# Point defects in crystals that contain nitrogen, calculated maximum atomic spin moment and maximum gap near the Fermi level

Listed: 7 point defects in crystals that contain nitrogen, with their maximum atomic spin moment and maximum gap near the Fermi level from PBEsol calculations in ABINIT.

\begin{tabular}{lrrrr}
\hline
crystal & crystal structure & defect & max. spin moment of an atom (μB) & max. gap near the Fermi level (eV) \\
\hline
Mg2SiGeN4 & Pc & In-doped, cell of 32 atoms & 0.2 & 3.0 \\
AlN & wurtzite & Sn-doped, cell of 36 atoms & 0.2 & 2.9 \\
Si3Ge3N8 & Pm & Ge vacancy (site 3 of 3), cell of 27 atoms & 0.5 & 2.6 \\
Ge2SiN4 & I-42d & Ge vacancy, cell of 27 atoms & 0.3 & 1.8 \\
Al3InN4 & P-43m & C-doped, cell of 32 atoms & 0.3 & 1.5 \\
GaAl3N4 & Pm-3m & N interstitial, cell of 33 atoms & 0.3 & 1.2 \\
Al2PN & R3m & P vacancy, cell of 27 atoms & 0.1 & 0.3 \\
\hline
\end{tabular}

The maximum atomic spin moment does not follow the maximum gap near the Fermi level in any clear way. For the 3 crystals that contain germanium, the maximum gap near the Fermi level averages 2.5 eV. For the remaining crystals it averages 1.5 eV.